**Films that contain germanium: mean nearest-neighbour distance and work function**

Calculated values of mean nearest-neighbour distance and work function are given for 6 films that contain germanium. All calculations were carried out in SIESTA 5.4.2 at the PBEsol level.

| crystal | crystal structure | film | mean nearest-neighbour distance (Å) | work function (eV) |
|---|---|---|---|---|
| LaAlGe(110) | I4_1md | 6.2 Å | 2.68 | 3.3 |
| NiPdGe2(100) | Pmn2_1 | 7.0 Å | 2.38 | 4.5 |
| CaGe2(11-20) | R-3m | 4.0 Å | 2.58 | 3.7 |
| GeSn(10-10) | NiAs type | 13.3 Å | 2.83 | 4.2 |
| Ge3Sn3Cl2(10-10) | – | 11 Å, H-capped, Cl at the surface | 2.43 | 5.7 |
| Ge3Sn3Br2(10-10) | – | 11 Å, H-capped, Br at the surface | 2.51 | 5.3 |

At the upper end of the range of work function lies Ge3Sn3Cl2(10-10) with 5.7 eV. At the lower end lies LaAlGe(110) with 3.3 eV. A tendency is seen for the work function to be smaller where the mean nearest-neighbour distance is larger.

Against this tendency, the work function of GeSn(10-10) (4.2 eV) is larger than that of LaAlGe(110) (3.3 eV), even though the mean nearest-neighbour distance of GeSn(10-10) (2.83 Å) is larger than that of LaAlGe(110) (2.68 Å). A mean work function of 5.1 eV is obtained for the 3 crystals that contain tin, compared with 3.8 eV for the others.